Listed below are the volume per atom and entropy at 298 K of 8 crystals that contain magnesium, as calculated with PET-OMAD-S in UPET 0.3.1. The mean atomic mass listed in the table is obtained from the formula alone, not from the calculations.

```
crystal	volume per atom (Å³)	mean atomic mass (u)	entropy at 298 K (J/(K·mol of atoms))
MgCdTe2 (Cm)	33.801	97.98	44
MgCdAg2 (Heusler)	17.817	88.11	42
Mg3Bi2 (P-3m1)	27.559	98.17	42
Mg2AgAuSb2 (P-4m2)	22.519	99.50	41
Mg4NiAg3Sb4 (P-43m)	21.393	80.55	38
MgZnSn (half-Heusler)	21.257	69.46	37
Mg8GePb3 (Pm-3m)	25.222	74.06	36
Li5Mg3 (Cmmm)	19.890	13.45	28
```

The entropy at 298 K is highest for MgCdTe2 (44 J/(K·mol of atoms)) and lowest for Li5Mg3 (28 J/(K·mol of atoms)). Crystals with a higher entropy at 298 K tend to have a higher mean atomic mass as well. An exception to this tendency is provided by MgCdTe2 and Mg2AgAuSb2: MgCdTe2 has the higher entropy at 298 K of the two (44 J/(K·mol of atoms) against 41 J/(K·mol of atoms)), yet its mean atomic mass (97.98 u) is lower than that of Mg2AgAuSb2 (99.50 u).